Mean nearest-neighbour distance and density of states near the Fermi level of crystals of space group P3m1

For each of 10 crystals of space group P3m1, the workflow calculated the mean nearest-neighbour distance and density of states near the Fermi level with vdW-DF-C09, using SIESTA 5.4.2. The results are collected in the following table.

```
crystal    mean nearest-neighbour distance (Å)  DOS within 0.2 eV of the Fermi level (states/eV per atom)
Nb2SeS3                                  2.494                                                       0.90
TaWN2                                    1.973                                                       0.61
Al3NiRhIr                                2.541                                                       0.53
NiPtSi                                   2.342                                                       0.43
NbWC                                     2.143                                                       0.36
Ge2TeS3                                  2.552                                                       0.36
Zr2TeS3                                  2.614                                                       0.22
Si3Pb                                    2.452                                                       0.18
Ge2SeS3                                  2.477                                                       0.16
InBSbN                                   1.912                                                       0.13
```

Sorting the table by density of states near the Fermi level does not bring the mean nearest-neighbour distance into any recognisable order. Of the crystals in the table, Zr2TeS3 has the largest mean nearest-neighbour distance, at 2.614 Å, and InBSbN the smallest mean nearest-neighbour distance, at 1.912 Å.